This table holds the maximum shift of a host atom and outward shift of the neighbours for 16 point defects in crystals that contain tellurium. None of it is measured: the numbers were computed with SevenNet-l3i5+D3(BJ), using SevenNet.

```
crystal       crystal structure                                              defect  max. shift of a host atom (Å)  mean outward shift of neighbours (Å)
BiSbTeSe2                   R3m                 Te-on-Bi antisite, cell of 35 atoms                          0.055                                 -0.04
MgZnCd3Te5                   Cm          Cd vacancy (site 2 of 3), cell of 29 atoms                          0.389                                 -0.37
Sb2Te2Se                     Cm   Te-on-Se antisite (6-fold site), cell of 30 atoms                          0.115                                  0.09
BiSb3Te3S3                   Cm   Bi-on-Te antisite (5-fold site), cell of 30 atoms                          0.240                                 -0.04
Bi2Te2Se                   R-3m                 Se-on-Bi antisite, cell of 35 atoms                          0.153                                 -0.07
Cd4Te3Se                   P3m1          Cd vacancy (site 4 of 4), cell of 31 atoms                          0.324                                 -0.32
Sb4Te3Se3                  C2/m          Te vacancy (6-fold site), cell of 29 atoms                          0.292                                 -0.17
Bi3Sb3Te4Se2               P3m1          Sb vacancy (site 1 of 3), cell of 35 atoms                          0.216                                  0.10
Mo2TeSeS2                  P3m1                        Te vacancy, cell of 23 atoms                          0.039                                  0.03
Bi4Te3S3                    R3m    Bi-on-S antisite (site 3 of 3), cell of 30 atoms                          0.174                                  0.08
ZnCdTeSe                    R3m                        Te vacancy, cell of 27 atoms                          1.091                                 -0.10
GaIn3Te2Se2                P3m1  In-on-Te antisite (next to 3 Ga), cell of 32 atoms                          0.197                                 -0.19
WMoTe2S2                  P-6m2                   S-on-W antisite, cell of 24 atoms                          0.136                                  0.09
SbAsTe2S                      –                  S vacancy, sheet, cell of 34 atoms                          0.165                                  0.07
Al4TeSe2S                  P3m1                        Te vacancy, cell of 31 atoms                          0.391                                 -0.39
ScSnSbTe4                     –  Te vacancy (next to 3 Sb), sheet, cell of 27 atoms                          0.290                                 -0.13
```

On the whole, the maximum shift of a host atom goes down as the outward shift of the neighbours goes up. Expect some exceptions. Take the Sb vacancy in Bi3Sb3Te4Se2 (outward shift of the neighbours 0.10 Å, maximum shift of a host atom 0.216 Å) and the Te-on-Bi antisite in BiSbTeSe2 (outward shift of the neighbours -0.04 Å, maximum shift of a host atom 0.055 Å). The first has the larger outward shift of the neighbours, but its maximum shift of a host atom is larger, which goes against the trend. Split the table in two: the 3 crystals that contain cadmium average 0.601 Å in maximum shift of a host atom, and the rest average 0.189 Å.